This memo covers 9 sheets that contain tellurium. For each, band gap and mean nearest-neighbour distance were calculated with rev-vdW-DF2, using VASP 6.6.1.

| crystal | form | band gap (eV) | mean nearest-neighbour distance (Å) |
|---|---|---|---|
| Pd2TeSe3 | single layer | 1.294 | 2.47 |
| In6TeSe2S3 | 2 layers | 0.975 | 2.61 |
| WTe2 | turned 180°, Te over W | 1.021 | 2.74 |
| HfTaTe4 | 2 layers | 0.000 | 2.83 |
| PbSb2Te4 | parallel, Te over a deeper Te | 0.388 | 3.10 |
| Ge2TeSe | 4 layers | 0.268 | 2.68 |
| PdPtTeS | 2 layers | 0.000 | 2.48 |
| TiSnTe2Se2 | single layer | 0.000 | 2.66 |
| NbRhTe2Se2 | single layer | 0.324 | 2.59 |

The mean nearest-neighbour distance does not follow the band gap in any clear way in this set.